### Comparing surface energy and minimum direct gap across films that contain oxygen

I calculated the surface energy and minimum direct gap of 9 films that contain oxygen with PBEsol. The program used was VASP. The results are collected in the table.

```
crystal,crystal structure,film,surface energy (J/m²),minimum direct gap (eV)
LaTaO4(010),C2/c,11.4 Å,1.182,3.88
RbTcO4(001),I4_1/a,9.8 Å,0.129,3.61
BaSeO3(010),P2_1/m,11.3 Å,0.480,3.45
Y2SO2(11-20),P-3m1,7.5 Å,1.274,2.64
ZnO(001),rock salt,17.1 Å,0.755,2.19
ZrTiO4(100),C2/m,15.2 Å,1.180,2.11
Ba3In2O6(101),I4/mmm,12.4 Å,0.692,1.26
NbCuO3(11-20),R-3c,7.7 Å,0.926,0.97
ZnCdO2(010),Pmc2_1,12.0 Å,0.857,0.44
```

The surface energy ranges from 0.129 J/m² for RbTcO4(001) to 1.274 J/m² for Y2SO2(11-20). In this table, the surface energy and the minimum direct gap are not clearly related. The surface energy of LaTaO4(010) (1.182 J/m²) is almost equal to that of ZrTiO4(100) (1.180 J/m²). Yet the minimum direct gap differs clearly, with 3.88 eV for LaTaO4(010) and 2.11 eV for ZrTiO4(100).